The table lists the maximum gap near the Fermi level and maximum shift of a host atom of 8 aluminium interstitials, as calculated with PBEsol in the unnamed plane-wave code.

```
crystal,crystal structure,defect,max. gap near the Fermi level (eV),max. shift of a host atom (Å)
AlIn2As2P,Imm2,"Al interstitial, cell of 31 atoms",0.25,0.18
Al2SbP,P3m1,"Al interstitial, cell of 37 atoms",0.28,0.16
Al4CdP4Se,R3m,"Al interstitial, cell of 41 atoms",0.36,0.27
Al2Ga4P5N,C2,"Al interstitial, cell of 37 atoms",0.51,0.37
AlP,wurtzite,"Al interstitial, cell of 37 atoms",0.60,0.10
AlGaIn2N4,P2_1,"Al interstitial, cell of 33 atoms",0.63,1.43
InAlN2,R3m,"Al interstitial, cell of 29 atoms",0.81,0.44
Al2GaIn2P5,R3m,"Al interstitial, cell of 31 atoms",1.00,2.26
```

Among the crystals listed, the Al interstitial in Al2GaIn2P5 has the largest maximum shift of a host atom, at 2.26 Å, and the Al interstitial in AlP the smallest, at 0.10 Å. Crystals with a larger maximum shift of a host atom tend to have a larger maximum gap near the Fermi level as well. This tendency is not followed by the Al interstitial in AlIn2As2P and the Al interstitial in AlP. Although the Al interstitial in AlIn2As2P has the larger maximum shift of a host atom (0.18 Å against 0.10 Å), its maximum gap near the Fermi level is smaller (0.25 eV against 0.60 eV). The mean maximum shift of a host atom amounts to 1.35 Å among the 3 crystals that contain gallium and to 0.23 Å among the rest.